### Mean nearest-neighbour distance and surface energy of films that contain nitrogen

Here, 12 films that contain nitrogen are listed with their mean nearest-neighbour distance and surface energy. Each value was computed with PET-OMAD-S in UPET.

| crystal | crystal structure | film | mean nearest-neighbour distance (Å) | surface energy (J/m²) |
|---|---|---|---|---|
| SrMg2N2(11-20) | P-3m1 | 7.3 Å | 2.171 | 1.377 |
| Zr2HfTiN2(010) | Amm2 | 3.8 Å | 2.128 | 2.158 |
| VN(11-20) | WC type | 4.1 Å | 1.925 | 3.340 |
| ZrTiN2(010) | C2/m | 7.8 Å | 2.062 | 2.807 |
| AlGaAsN(11-20) | P3m1 | 7.2 Å | 2.005 | 0.187 |
| CdGeN2(11-20) | P3m1 | 4.9 Å | 1.895 | 0.887 |
| Si3N4(0001) | P6_3/m | 4.4 Å | 1.668 | 2.957 |
| InAlN2(100) | Pna2_1 | 8.6 Å | 1.896 | 1.705 |
| Ga2AsN(11-20) | P3m1 | 5.4 Å | 2.033 | 0.394 |
| NbMoN2(11-20) | P-6m2 | 5.8 Å | 2.063 | 2.350 |
| Re3N(11-20) | P-6m2 | 7.0 Å | 2.203 | 3.703 |
| Sc4InN5(001) | I4/m | 9.1 Å | 2.188 | 1.176 |

There is no obvious pattern linking the surface energy to the mean nearest-neighbour distance in these data. The surface energy ranges from 0.187 J/m² for AlGaAsN(11-20) to 3.703 J/m² for Re3N(11-20).